For 7 crystals of space group Cmmm, the table gives the degree of spin polarisation near the Fermi level and density of states near the Fermi level as PBEsol calculations in FLEUR MaX-R8.1 yield them. All calculations start from structures that r2SCAN had already relaxed. Unlike the other columns, the mean atomic mass needs no calculation, since the formula fixes it.

| crystal | degree of spin polarisation (%) | mean atomic mass (u) | DOS within 0.2 eV of the Fermi level (states/eV per atom) |
|---|---|---|---|
| NbVO4 | 92 | 34.64 | 0.66 |
| InFe5 | 40 | 65.67 | 0.83 |
| GaFe5 | 20 | 58.16 | 0.81 |
| Al4CoCu2Pt | 19 | 61.13 | 0.37 |
| Al4CoPtRh2 | 16 | 70.97 | 0.41 |
| Al4CoPtRu2 | 5 | 70.51 | 0.40 |
| Al4CoPtIr2 | 2 | 93.30 | 0.36 |

The degree of spin polarisation near the Fermi level and the mean atomic mass mostly move in opposite directions in this table. Compare InFe5 with GaFe5: the degree of spin polarisation near the Fermi level of InFe5, 40 %, exceeds that of GaFe5, 20 %, yet the mean atomic mass of InFe5, 65.67 u, is higher than the 58.16 u of GaFe5. The degree of spin polarisation near the Fermi level ranges from 2 % for Al4CoPtIr2 to 92 % for NbVO4.